The table lists electron affinity, ionisation energy and band gap for 8 films that contain aluminium, calculated with PBEsol in VASP. The crystal structures were relaxed beforehand with PBE.

| crystal | crystal structure | film | electron affinity (eV) | ionisation energy (eV) | band gap (eV) |
|---|---|---|---|---|---|
| ScAlO3(001) | C2/m | 11.5 Å | 3.2 | 6.5 | 3.327 |
| AlCuS2(110) | I-42d | 3.8 Å | 3.4 | 6.0 | 2.604 |
| Al2PN(11-20) | R3m | 3.5 Å | 3.3 | 5.9 | 2.596 |
| AlInAsP(11-20) | R3m | 4.1 Å | 3.7 | 5.6 | 1.896 |
| AlAgSe2(110) | I-42d | 10.7 Å | 4.2 | 5.8 | 1.579 |
| AlBPN(11-20) | P3m1 | 11.1 Å | 3.5 | 5.0 | 1.458 |
| AlGaInAs3(010) | Imm2 | 4.2 Å | 4.0 | 5.3 | 1.314 |
| AlInS3(11-20) | R3c | 6.4 Å | 5.0 | 6.1 | 1.169 |

Crystals with a larger electron affinity mostly have a smaller band gap. Against this tendency, AlCuS2(110) has a larger electron affinity than Al2PN(11-20) (3.4 eV against 3.3 eV) and still a larger band gap (2.604 eV against 2.596 eV). Averaged over the 3 crystals that contain indium, the electron affinity is 4.2 eV. For the rest it is 3.5 eV.